Calculations with PET-OMAD-S in UPET 0.3.1 supply the volume per atom and density of 13 crystals of space group Cmcm, and the table collects the results. The mean atomic mass given in the table is not a result of the calculations but follows directly from the chemical formula.

```
crystal,volume per atom (Å³),mean atomic mass (u),density (g/cm³)
Pt,15.105,195.08,21.45
WC,11.164,97.93,14.56
TiTa2,17.167,136.59,13.21
LaPt,24.662,167.00,11.24
HfGe2,17.433,107.92,10.28
SrHfO3,13.431,62.82,7.77
SnPb2Se3,27.761,128.34,7.68
BaAgO2,17.751,69.30,6.48
KAuS,26.937,89.38,5.51
ScGe,18.548,58.79,5.26
YVAl6,16.669,37.72,3.76
CaGa,25.013,54.90,3.64
NaMg2,25.397,23.87,1.56
```

The two ends of the table in density are Pt, with 21.45 g/cm³, and NaMg2, with 1.56 g/cm³, the former having the highest density and the latter the lowest density. On the whole, the density and the mean atomic mass rise together: where the density is higher, the mean atomic mass is mostly higher too, with some exceptions. A counterexample is provided by WC, whose density of 14.56 g/cm³ is higher than the 11.24 g/cm³ of LaPt, while its mean atomic mass (97.93 u) is nevertheless lower than the 167.00 u of LaPt. LaPt is the less dense of the two even though its atoms are heavier. The reason is that they take up more room, with a volume per atom of 24.662 Å³ against 11.164 Å³ for WC. Since density is the mean atomic mass divided by the volume per atom, the extra volume more than cancels the extra mass.